Using Quantum ESPRESSO 7.5 with PBEsol, I obtained the surface energy and work function of 9 films with (100) faces, listed in the table below.

```
crystal,crystal structure,film,surface energy (J/m²),work function (eV)
CoNi2(100),C2/m,18.0 Å,2.5,5.21
RuS2(100),Pnnm,11.3 Å,2.0,4.97
CoNiSi2(100),Pmn2_1,4.7 Å,2.3,4.90
Sn(100),I4/mmm,7.9 Å,0.6,4.30
Fe4Co(100),C2/m,5.7 Å,3.1,4.22
InSb(100),Imm2,11.2 Å,0.4,4.21
In(100),I4/mmm,8.4 Å,0.5,3.94
Nb2C(100),Pnma,16.3 Å,3.4,3.37
ZrGe(100),Pnma,7.0 Å,2.2,2.84
```

Within this set, the surface energy and the work function vary without any evident connection. The 3 crystals that contain cobalt have a mean work function of 4.78 eV, compared with 3.94 eV for the others.